Crystals of space group I4_1/a compared by formation energy, lattice parameter a and band gap

The table below lists the formation energy, lattice parameter a and band gap of 10 crystals of space group I4_1/a. I calculated all values with PBE in CP2K.

| crystal | formation energy (eV/atom) | a (Å) | band gap (eV) |
|---|---|---|---|
| ZrTiO4 | −3.222 | 5.00 | 3.123 |
| YVO4 | −2.992 | 5.06 | 2.697 |
| LaNbO4 | −3.130 | 5.44 | 4.095 |
| MoPbO4 | −1.821 | 5.51 | 2.665 |
| NiAu2O4 | −0.251 | 5.56 | 0.000 |
| BaWO4 | −2.739 | 5.69 | 4.823 |
| BaTeO4 | −1.565 | 5.79 | 2.392 |
| ZrHfS4 | −1.391 | 6.23 | 1.050 |
| ZrHfSe4 | −1.077 | 6.57 | 0.610 |
| HfSnSe4 | −0.662 | 6.58 | 0.000 |

The lattice parameter a and the formation energy largely move in step: the larger the one, the higher the other, as a rule. The tendency does not hold for ZrHfS4 compared with NiAu2O4. Although the lattice parameter a of ZrHfS4 is larger (6.23 Å against 5.56 Å), its formation energy, −1.391 eV/atom, is lower than the −0.251 eV/atom of NiAu2O4. The 7 crystals that contain oxygen have a mean lattice parameter a of 5.44 Å, the others one of 6.46 Å.